Results for point defects in crystals that contain tungsten: outward shift of the neighbours, density of states near the Fermi level and maximum shift of a host atom

This table gives calculated values of the outward shift of the neighbours, density of states near the Fermi level and maximum shift of a host atom for 16 point defects in crystals that contain tungsten. All values come from GFN1-xTB calculations run in tblite.

| crystal | crystal structure | defect | mean outward shift of neighbours (Å) | DOS within 0.4 eV of the Fermi level (states/eV per atom) | max. shift of a host atom (Å) |
|---|---|---|---|---|---|
| NbWMo2S8 | P3m1 | W-on-Mo antisite (site 2 of 2), cell of 36 atoms | −0.030 | 0.237 | 0.0 |
| VWMo2S8 | Cm | W-on-Mo antisite (site 1 of 2), cell of 24 atoms | −0.023 | 0.419 | 0.0 |
| NbWSe2S2 | – | Se-on-S antisite (next to 1 Nb and 2 W), sheet, cell of 36 atoms | 0.004 | 0.569 | 0.0 |
| NbWS4 | – | W-on-Nb antisite, sheet, cell of 36 atoms | −0.020 | 0.509 | 0.1 |
| NbW2MoS8 | Pmm2 | S vacancy (site 4 of 4), cell of 23 atoms | −0.068 | 0.352 | 0.1 |
| TaW3S8 | Pmm2 | S vacancy (site 4 of 4), cell of 23 atoms | −0.068 | 0.257 | 0.1 |
| TaWMo2S8 | P-6m2 | S vacancy (site 4 of 4), cell of 35 atoms | −0.090 | 0.226 | 0.1 |
| NbW2S6 | – | S-on-W antisite (site 1 of 2), sheet, cell of 27 atoms | 0.037 | 0.499 | 0.1 |
| TaW3SeS7 | P3m1 | S vacancy (site 2 of 7), cell of 35 atoms | −0.110 | 0.262 | 0.1 |
| TaW2MoS8 | P-6m2 | S vacancy (site 3 of 4), cell of 35 atoms | −0.101 | 0.236 | 0.1 |
| NbWSeS3 | – | Nb vacancy, sheet, cell of 35 atoms | 0.023 | 0.559 | 0.1 |
| NbW3SeS7 | Pm | S vacancy (site 7 of 7), cell of 23 atoms | −0.137 | 0.210 | 0.2 |
| TiWMo2Se8 | P-6m2 | Se vacancy (site 4 of 4), cell of 35 atoms | −0.181 | 0.340 | 0.2 |
| NbW3S8 | Pmm2 | W vacancy (site 2 of 3), cell of 23 atoms | 0.021 | 0.402 | 0.2 |
| WS3 | Imma | S vacancy (3-fold site), cell of 31 atoms | 0.103 | 0.478 | 0.3 |
| TaWMo2Se8 | Pmm2 | Se vacancy (site 1 of 4), cell of 23 atoms | −0.279 | 0.318 | 0.4 |

The density of states near the Fermi level ranges from 0.210 states/eV per atom for the S vacancy in NbW3SeS7 to 0.569 states/eV per atom for the Se-on-S antisite in NbWSe2S2. On the whole, the outward shift of the neighbours rises with the density of states near the Fermi level: where the density of states near the Fermi level is higher, the outward shift of the neighbours is mostly larger too. Not every pair fits. Take the Se vacancy in TaWMo2Se8 (density of states near the Fermi level 0.318 states/eV per atom, outward shift of the neighbours −0.279 Å) and the S vacancy in TaWMo2S8 (density of states near the Fermi level 0.226 states/eV per atom, outward shift of the neighbours −0.090 Å): the Se vacancy in TaWMo2Se8 has the higher density of states near the Fermi level, yet its outward shift of the neighbours is smaller. Likewise, the Se-on-S antisite in NbWSe2S2 has a higher density of states near the Fermi level than the S vacancy in WS3 (0.569 states/eV per atom and 0.478 states/eV per atom), although the outward shift of the neighbours of the Se-on-S antisite in NbWSe2S2, 0.004 Å, is smaller than the 0.103 Å found for the S vacancy in WS3. Among the crystals in the table, 5 contain tantalum. Their mean density of states near the Fermi level is 0.260 states/eV per atom, compared with 0.416 states/eV per atom for all others.